The values in the table are not measured but calculated: Young's modulus, minimum optical phonon frequency and formation energy for 12 crystals of space group Cm that contain selenium, obtained with SevenNet-0 in SevenNet.

```
crystal	Young's modulus (GPa)	min. optical phonon at Γ (cm⁻¹)	formation energy (eV/atom)
MgZnSe2	51.8	56.45	-0.9745
Ge6TeSe5	29.7	47.55	-0.2185
Al2Se2S	44.5	47.39	-0.9231
MgCd4Se2S3	65.4	41.91	-0.6512
Ga2Se2S	36.9	37.26	-0.6066
AlGaIn2Se6	38.8	34.80	-0.5515
In2Se2S	25.3	33.81	-0.5270
Cd7HgSe8	32.8	27.33	-0.5761
SnPb2SeS2	33.2	22.72	-0.5054
Cd7Te4Se2S	27.8	21.26	-0.5369
Hg5Se2S3	30.6	19.67	-0.1583
Zn2PbTe2Se	21.6	14.04	-0.4544
```

Of the crystals in the table, Hg5Se2S3 has the highest formation energy, -0.1583 eV/atom, and MgZnSe2 the lowest, -0.9745 eV/atom. Crystals with a higher Young's modulus mostly have a lower formation energy.

A case that runs against it is Hg5Se2S3, whose Young's modulus of 30.6 GPa exceeds the 25.3 GPa of In2Se2S, while its formation energy of -0.1583 eV/atom is higher than the value for In2Se2S, -0.5270 eV/atom. Likewise, SnPb2SeS2 and Cd7Te4Se2S do not follow the tendency. For SnPb2SeS2 we find a Young's modulus of 33.2 GPa and a formation energy of -0.5054 eV/atom, for Cd7Te4Se2S a Young's modulus of 27.8 GPa and a formation energy of -0.5369 eV/atom. So SnPb2SeS2 has the higher Young's modulus, while its formation energy is higher. Splitting the table helps: the 3 crystals that contain tellurium average -0.4033 eV/atom in formation energy, while the others average -0.6082 eV/atom. Going down the group, the formation energy rises at each step: Al2Se2S -0.9231 eV/atom, Ga2Se2S -0.6066 eV/atom, In2Se2S -0.5270 eV/atom.